### Density of states near the Fermi level and work function across a set of films that contain phosphorus

For 14 films that contain phosphorus, we calculated the density of states near the Fermi level and work function with r2SCAN in VASP, and the results are listed in the table. The crystal structures were relaxed beforehand with a different method, PBE.

| crystal | crystal structure | film | DOS within 0.2 eV of the Fermi level (states/eV per atom) | work function (eV) |
|---|---|---|---|---|
| LaNi2P2(100) | I4/mmm | 4.0 Å | 0.5 | 3.43 |
| In6Sb5P(10-10) | P-3m1 | 7.3 Å | 0.3 | 4.25 |
| TaNbP2(11-20) | P-6m2 | 5.0 Å | 0.9 | 4.42 |
| Mo2AsP(100) | Pmn2_1 | 9.9 Å | 0.6 | 4.43 |
| TaPO(010) | P2_1/c | 8.5 Å | 0.3 | 4.54 |
| VP(11-20) | NiAs type | 11.0 Å | 0.9 | 4.54 |
| MoP(11-20) | WC type | 9.7 Å | 0.8 | 4.64 |
| AlIn2P3(10-10) | P-3m1 | 13.2 Å | 0.2 | 4.70 |
| TaNb5P6(010) | Imm2 | 10.0 Å | 0.5 | 4.71 |
| TaNb3AsP3(010) | Cm | 8.4 Å | 0.6 | 4.71 |
| TaNbAsP(010) | Imm2 | 6.8 Å | 0.6 | 4.77 |
| Ta2AsP(010) | Imm2 | 6.8 Å | 0.4 | 4.85 |
| MoAsP(010) | Cmc2_1 | 5.8 Å | 0.7 | 4.92 |
| Ir2P(111) | – | 10 Å, Ir at the surface | 0.3 | 5.00 |

The largest work function in the table belongs to Ir2P(111), at 5.00 eV, and the smallest to LaNi2P2(100), at 3.43 eV. If you look for a link between work function and density of states near the Fermi level in these data, you will not find a clear one.